# A table of mean nearest-neighbour distance, density and formation energy for crystals of space group P6_3/mmc

The table lists the calculated mean nearest-neighbour distance, density and formation energy of 9 crystals of space group P6_3/mmc, obtained at the PBE level with VASP. No calculation was needed for the mean atomic mass, which followed from each formula.

| crystal | mean nearest-neighbour distance (Å) | density (g/cm³) | formation energy (eV/atom) | mean atomic mass (u) |
|---|---|---|---|---|
| GaInSe3 | 2.630 | 5.403 | -0.3750 | 84.3 |
| Ba3BiP | 3.249 | 5.071 | -0.8593 | 130.4 |
| CsTiCl3 | 2.750 | 3.334 | -1.7274 | 57.4 |
| YAlOs3Si | 2.617 | 11.782 | -0.3310 | 119.1 |
| BaNaPdH3 | 2.058 | 4.499 | -0.4096 | 45.0 |
| SrMg2 | 3.351 | 2.406 | -0.0978 | 45.4 |
| HfRe2 | 2.740 | 17.646 | -0.4009 | 183.6 |
| SrHgBi | 3.274 | 8.279 | -0.5276 | 165.7 |
| AgAu2 | 2.760 | 15.252 | 0.0207 | 167.3 |

Among these crystals, HfRe2 had the highest density, at 17.646 g/cm³, and SrMg2 the lowest, at 2.406 g/cm³. The density and the mean atomic mass tended to go up together in this table. The tendency did not hold for GaInSe3 and Ba3BiP. Although GaInSe3 had the higher density, 5.403 g/cm³ against 5.071 g/cm³, its mean atomic mass was lower (84.3 u against 130.4 u). Ba3BiP was less dense than GaInSe3 even though its atoms were heavier. The reason was space: each atom took up 42.700 Å³, against 25.906 Å³ in GaInSe3. Since density is the mean atomic mass divided by the volume per atom, the extra room more than offset the extra mass.

Because PBE usually overestimates volumes slightly, the densities it gives are usually a little low.